**Crystals that contain aluminium: cohesive energies**

VASP calculations with r2SCAN supplied the cohesive energies of the 13 crystals that contain aluminium tabulated below. The column of mean atomic masses is taken from the formulas and not from the calculations.

\begin{tabular}{lrrr}
\hline
crystal & structure & cohesive energy (eV/atom) & mean atomic mass (u) \\
\hline
AlBiO3 & R3c & 5.13 & 56.8 \\
ZnAlPSe & R3m & 3.54 & 50.6 \\
BeAl2SiAs4 & I-42m & 3.84 & 48.8 \\
AlAgO2 & R-3m & 5.21 & 41.7 \\
Al3InP4 & Amm2 & 3.99 & 40.0 \\
AlSbO3 & R3m & 5.15 & 39.3 \\
BeAl2SiP4 & I-42m & 4.23 & 26.9 \\
AlN & rock salt & 5.65 & 20.5 \\
AlN & wurtzite & 5.82 & 20.5 \\
AlN & zinc blende & 5.80 & 20.5 \\
Li3Al2GaO6 & Cm & 5.09 & 20.0 \\
BeAl2SiN4 & I-42m & 5.82 & 18.4 \\
LiAlO2 & R3m & 5.38 & 16.5 \\
\hline
\end{tabular}

Crystals with a higher cohesive energy tend to have a lower mean atomic mass. Against the trend, AlN (wurtzite) combines a higher cohesive energy than LiAlO2 (5.82 eV/atom versus 5.38 eV/atom) with a higher mean atomic mass (20.5 u versus 16.5 u). AlBiO3 and AlSbO3 have nearly the same cohesive energy, 5.13 eV/atom and 5.15 eV/atom, but clearly different mean atomic masses, 56.8 u and 39.3 u.